# Calculated minimum direct gap, ionisation energy, surface energy and electron affinity for films that contain silicon

This table gathers calculated minimum direct gap, ionisation energy, surface energy and electron affinity for 17 films that contain silicon. The calculations were done in GPAW with PBEsol.

```
crystal            crystal structure    film  minimum direct gap (eV)  ionisation energy (eV)  surface energy (J/m²)  electron affinity (eV)
CaLi4MgSi2(11-20)                R3m  11.2 Å                    0.208                    3.63                  0.789                    3.43
ZrSiC2(11-20)                 P6_3mc   8.2 Å                    0.965                    3.71                  1.236                    2.82
BaTlSiH(11-20)                  P3m1  11.3 Å                    0.708                    3.76                  0.721                    3.42
Mg4SiGe(11-20)                  R-3m   9.0 Å                    0.443                    3.86                  0.842                    3.42
TaSiC2(11-20)                    R3m   6.4 Å                    0.397                    4.31                  2.067                    4.16
Si2GeC(100)                   Pmn2_1  10.1 Å                    0.688                    4.90                  1.064                    4.63
CdSiAs2(11-20)                   R3m   8.2 Å                    0.544                    4.91                  0.316                    4.59
Ca2Si2As3Br3(010)                 Cm   8.2 Å                    1.127                    5.38                  0.121                    4.26
MgSiP2(110)                    I-42d   4.1 Å                    1.512                    5.64                  0.754                    4.35
Y2Si2O7(110)                    C2/m   5.4 Å                    3.768                    6.15                  1.144                    2.40
In2SiSnO7(010)                    Cm   4.4 Å                    1.935                    6.32                  1.183                    4.54
ZnSiO3(100)                     C2/m   5.9 Å                    2.705                    6.87                  0.731                    4.31
LaNbSi2O8(100)                 I-4m2   6.9 Å                    2.725                    7.22                  0.471                    4.59
SnSiO4(100)                      I-4   5.3 Å                    2.610                    7.73                  0.558                    5.22
ZrSiO4(110)                 I4_1/amd   9.4 Å                    4.390                    7.84                  1.266                    3.58
SiGeO4(010)                       Pc   7.1 Å                    3.061                    7.95                  1.572                    4.90
SiO2(001)                   P4_12_12  10.6 Å                    3.803                    8.09                  2.024                    4.32
```

ZrSiO4(110) has the largest minimum direct gap here, 4.390 eV, while CaLi4MgSi2(11-20) has the smallest minimum direct gap, 0.208 eV. As a rule of thumb for this table, the ionisation energy is higher in crystals whose minimum direct gap is larger. Not every pair fits. Y2Si2O7(110) has a minimum direct gap of 3.768 eV and SnSiO4(100) one of 2.610 eV, so the minimum direct gap of Y2Si2O7(110) is larger, but the ionisation energy of Y2Si2O7(110) is lower: 6.15 eV, compared with 7.73 eV for SnSiO4(100). Averaged over the 8 crystals that contain oxygen, the minimum direct gap is 3.125 eV. For the rest it is 0.732 eV. With minimum direct gaps of 3.768 eV and 3.803 eV, Y2Si2O7(110) and SiO2(001) are nearly alike in this respect, yet the ionisation energy of Y2Si2O7(110) is 6.15 eV and that of SiO2(001) is 8.09 eV.